## Minimum direct gaps across a set of crystals of space group P-4m2

In VASP 6.6.1, with rSCAN, the minimum direct gaps were calculated for 10 crystals of space group P-4m2, and the table reports the results. All calculations start from structures previously relaxed with PBE. The column of mean atomic mass needs no calculation, since it follows from the formula.

| crystal | minimum direct gap (eV) | mean atomic mass (u) |
|---|---|---|
| ScNbO4 | 2.5 | 33.64 |
| YNbO4 | 2.4 | 40.97 |
| ZrHfO4 | 4.8 | 55.62 |
| ZrTiS4 | 0.6 | 44.56 |
| YTaO4 | 3.2 | 55.64 |
| ZrTiSe4 | 0.3 | 75.83 |
| ScTaO4 | 3.3 | 48.32 |
| HfSnO4 | 2.4 | 60.20 |
| ZrTiO4 | 2.8 | 33.85 |
| NbAlO4 | 2.5 | 30.65 |

The minimum direct gap ranges from 0.3 eV for ZrTiSe4 to 4.8 eV for ZrHfO4. In this table, the mean atomic mass and the minimum direct gap show no clear relation. Down one group of the periodic table, the series ZrTiO4 2.8 eV, ZrTiS4 0.6 eV, ZrTiSe4 0.3 eV shows a minimum direct gap that decreases at each step.